### Crystals of space group Ama2: band gaps

For 9 crystals of space group Ama2 I computed the band gaps with HSE06 in VASP 6.6.1, and the results are collected in the table below. Before these calculations, all structures had been relaxed with PBEsol. Unlike the other columns, the mean atomic mass is simply worked out from the formula.

| crystal | mean atomic mass (u) | band gap (eV) |
|---|---|---|
| LaMoP3 | 66 | 0.000 |
| CaCu2GeTe4 | 94 | 0.000 |
| CuAg2AsSe4 | 84 | 0.000 |
| SiGe | 50 | 1.035 |
| ZnAg2SnS4 | 66 | 1.067 |
| Ga2HgS4 | 67 | 1.711 |
| MgAg2GeS4 | 55 | 1.813 |
| Mg2SiSnN4 | 31 | 2.127 |
| LiHS | 13 | 4.625 |

- There is a general tendency for the mean atomic mass to be lower where the band gap is larger, with some exceptions.
- One pair that goes against the trend is Ga2HgS4 and SiGe. The band gap is 1.711 eV for Ga2HgS4 and 1.035 eV for SiGe, while the mean atomic mass is 67 u and 50 u, so the mean atomic mass of Ga2HgS4 is higher despite its larger band gap.
- Splitting the table, the 4 crystals that contain sulfur come to a mean band gap of 2.304 eV, and the others to 0.632 eV.